Maximum zone-centre phonon frequency without LO shift and mean nearest-neighbour distance in a set of crystals of space group R3m

The following table holds calculated values. It gives the maximum zone-centre phonon frequency without LO shift and mean nearest-neighbour distance for 14 crystals of space group R3m. The calculations used SevenNet-0 in SevenNet 0.13.0.

| crystal | max. phonon at Γ, no LO shift (cm⁻¹) | mean nearest-neighbour distance (Å) |
|---|---|---|
| AlGa2In2As5 | 299 | 2.522 |
| ZnCuIN | 348 | 2.296 |
| AlCuO2 | 813 | 1.835 |
| Na2Li2TeSe | 248 | 2.856 |
| Si4GeSnC4 | 821 | 1.970 |
| Cd3PbS4 | 269 | 2.607 |
| GaInSbAs | 195 | 2.587 |
| Li2Zn2PN | 471 | 2.210 |
| SrZr2PbO6 | 788 | 2.158 |
| BaPbO3 | 488 | 2.360 |
| In5SbAs2P2 | 307 | 2.638 |
| MgSiN2 | 1069 | 1.801 |
| CaHfO2F2 | 652 | 2.159 |
| Mg3AlInO6 | 732 | 1.997 |

The highest maximum zone-centre phonon frequency without LO shift belongs to MgSiN2. The lowest maximum zone-centre phonon frequency without LO shift belongs to GaInSbAs. The table shows a tendency. The maximum zone-centre phonon frequency without LO shift mostly falls as the mean nearest-neighbour distance grows. Compare In5SbAs2P2 with GaInSbAs. The mean nearest-neighbour distance is larger for In5SbAs2P2 (2.638 Å against 2.587 Å). The maximum zone-centre phonon frequency without LO shift is higher for In5SbAs2P2 (307 cm⁻¹ against 195 cm⁻¹). This runs against the tendency. The 3 crystals that contain arsenic have a mean maximum zone-centre phonon frequency without LO shift of 267 cm⁻¹. The remaining crystals have a mean of 609 cm⁻¹.